## Calculated minimum direct gap and volume per atom of crystals that contain hafnium

We ran PBEsol calculations in SIESTA for 9 crystals that contain hafnium. The table shows the resulting minimum direct gap and volume per atom.

```json
[
  {"crystal": "HfSnO4", "structure": "Pmma", "minimum direct gap (eV)": 2.86, "volume per atom (Å³)": 20.6},
  {"crystal": "HfSi3O8", "structure": "P3m1", "minimum direct gap (eV)": 4.92, "volume per atom (Å³)": 20.0},
  {"crystal": "HfC", "structure": "zinc blende", "minimum direct gap (eV)": 0.19, "volume per atom (Å³)": 15.6},
  {"crystal": "BaHf2PbO6", "structure": "Pmm2", "minimum direct gap (eV)": 3.56, "volume per atom (Å³)": 14.3},
  {"crystal": "ZrHfTi2O8", "structure": "Cm", "minimum direct gap (eV)": 2.97, "volume per atom (Å³)": 12.8},
  {"crystal": "Hf2GeN4", "structure": "I-42d", "minimum direct gap (eV)": 1.49, "volume per atom (Å³)": 12.6},
  {"crystal": "HfTiO4", "structure": "Pnc2", "minimum direct gap (eV)": 3.18, "volume per atom (Å³)": 11.1},
  {"crystal": "ZrHf3O8", "structure": "P4/mmm", "minimum direct gap (eV)": 3.45, "volume per atom (Å³)": 10.7},
  {"crystal": "HfSiO4", "structure": "P2_1/c", "minimum direct gap (eV)": 3.04, "volume per atom (Å³)": 10.0}
]
```

HfSi3O8 has the largest minimum direct gap, at 4.92 eV. HfC has the smallest minimum direct gap, at 0.19 eV. Knowing the volume per atom of a crystal here does not tell much about its minimum direct gap.